For 8 crystals that contain gold we ran LDA calculations in the unnamed code. The table shows the resulting bulk modulus and volume per atom. Unlike the other columns, the mean atomic mass is taken from the formula and not from the calculations.

```
crystal      structure  bulk modulus (GPa)  volume per atom (Å³)  mean atomic mass (u)
NiAuSn8           C222               70.19                 22.87                   121
Mg4Ag3Au         Im-3m               87.70                 16.83                    77
Mg2AgAu         P4/mmm               92.85                 16.75                    88
Mg4AgAu3         Im-3m               98.27                 16.70                   100
Cu3Au4PdSn4       C2/m              125.54                 17.42                   130
CrAuO2            C2/m              196.49                 11.13                    70
AuPt         CsCl type              243.18                 15.67                   196
AuPt           WC type              244.78                 15.66                   196
```

Crystals with a larger volume per atom tend to have a lower bulk modulus, though not in every case. An example that breaks the pattern: Cu3Au4PdSn4 (volume per atom 17.42 Å³, bulk modulus 125.54 GPa) and Mg2AgAu (volume per atom 16.75 Å³, bulk modulus 92.85 GPa). Although the volume per atom of Cu3Au4PdSn4 is larger, its bulk modulus is higher. The volume per atom ranges from 11.13 Å³ for CrAuO2 up to 22.87 Å³ for NiAuSn8.